Outward shift of the neighbours, maximum gap near the Fermi level and maximum shift of a host atom for a set of zinc vacancies

Each of the 7 zinc vacancies in the table was calculated with r2SCAN using the unnamed code, and the columns give their outward shift of the neighbours, maximum gap near the Fermi level and maximum shift of a host atom.

| crystal | crystal structure | defect | mean outward shift of neighbours (Å) | max. gap near the Fermi level (eV) | max. shift of a host atom (Å) |
|---|---|---|---|---|---|
| Zn5Cd5Te8S2 | Cm | Zn vacancy (site 5 of 5), cell of 39 atoms | −0.14 | 0.62 | 0.34 |
| Zn7TeSe2S4 | R3m | Zn vacancy (site 4 of 7), cell of 41 atoms | −0.23 | 0.86 | 0.26 |
| Zn5Te2S3 | C2 | Zn vacancy (site 3 of 3), cell of 39 atoms | −0.23 | 1.13 | 0.59 |
| ZnCdTe2 | P-4m2 | Zn vacancy, cell of 31 atoms | −0.12 | 1.45 | 0.13 |
| Mg2Zn3S5 | R3m | Zn vacancy (site 2 of 3), cell of 29 atoms | 0.06 | 2.54 | 0.14 |
| ZnCO3 | R-3c | Zn vacancy, cell of 39 atoms | 0.13 | 4.52 | 0.17 |
| RbZnF3 | cubic perovskite | Zn vacancy, cell of 34 atoms | 0.27 | 5.33 | 0.27 |

If we separate the 4 crystals that contain tellurium from the others, their mean outward shift of the neighbours is −0.18 Å against 0.15 Å. As a rule, though not always, a crystal with a larger maximum gap near the Fermi level also has a larger outward shift of the neighbours. The trend does not hold for the Zn vacancy in Zn5Te2S3 and the Zn vacancy in Zn5Cd5Te8S2. With 1.13 eV, the Zn vacancy in Zn5Te2S3 has the larger maximum gap near the Fermi level (against 0.62 eV for the Zn vacancy in Zn5Cd5Te8S2), but its outward shift of the neighbours is smaller: −0.23 Å against −0.14 Å.